The table lists the mean nearest-neighbour distance and work function of 8 films with (001) faces, calculated with PBEsol in the unnamed code.

```
crystal          crystal structure                     film  mean nearest-neighbour distance (Å)  work function (eV)
TiNiSi(001)                   Pnma                    7.0 Å                                 2.37                4.03
Cu4BiAs3S4(001)                  –  11 Å, Bi at the surface                                 2.24                4.30
Ag(001)                        fcc                   10.3 Å                                 2.84                4.32
Co4Ru(001)                    C2/m                   15.8 Å                                 2.43                4.40
Cu3Sn(001)                    Pmmn                   14.3 Å                                 2.58                4.53
CoNi4Si5(001)                    –  14 Å, Co at the surface                                 2.25                4.59
Pa3Si2C4(001)                    –   9 Å, Si at the surface                                 1.92                5.05
Cu3Ru(001)                       –  14 Å, Ru at the surface                                 2.52                5.36
```

In this table, mean nearest-neighbour distance and work function show no clear relation. Ag(001) has the largest mean nearest-neighbour distance in the table, 2.84 Å, and Pa3Si2C4(001) the smallest, 1.92 Å.